Please find below the shortest interatomic distances of 11 crystals of three elements, which I calculated with r2SCAN in the unnamed plane-wave code. Unlike the other columns, the mean atomic mass is taken from the formula rather than from the calculations.

```
crystal                     shortest distance (Å)  mean atomic mass (u)
SrSnSe3 (cubic perovskite)                  2.635                  88.6
RbGeF3 (cubic perovskite)                   2.212                  43.0
MnTlBr3 (cubic perovskite)                  2.655                  99.8
CsCaH3 (cubic perovskite)                   2.302                  35.2
Rb2GeF6 (P-3m1)                             1.808                  39.7
ScAgSe2 (P-3m1)                             2.724                  77.7
LiBH4 (P6_3mc)                              1.212                   3.6
TlSbO3 (cubic perovskite)                   2.025                  74.8
MgAl2C2 (P-3m1)                             2.002                  20.5
Tl3VSe4 (I-43m)                             2.282                 122.5
BiSeBr (Pnma)                               2.734                 122.6
```

The largest shortest interatomic distance belongs to BiSeBr (2.734 Å), and the smallest shortest interatomic distance to LiBH4 (1.212 Å). The mean atomic mass and the shortest interatomic distance tend to rise together: crystals with a higher mean atomic mass mostly show a larger shortest interatomic distance. This does not hold for TlSbO3 and CsCaH3. The mean atomic mass of TlSbO3 is higher, at 74.8 u against 35.2 u, but its shortest interatomic distance is smaller, at 2.025 Å against 2.302 Å. Comparing Tl3VSe4 with ScAgSe2 gives a further counterexample: the mean atomic mass is 122.5 u for Tl3VSe4 and 77.7 u for ScAgSe2, whereas the shortest interatomic distance is 2.282 Å for Tl3VSe4 and 2.724 Å for ScAgSe2, so the shortest interatomic distance of Tl3VSe4 is smaller despite its higher mean atomic mass. The 4 crystals that contain selenium have a mean shortest interatomic distance of 2.594 Å, the others one of 2.031 Å.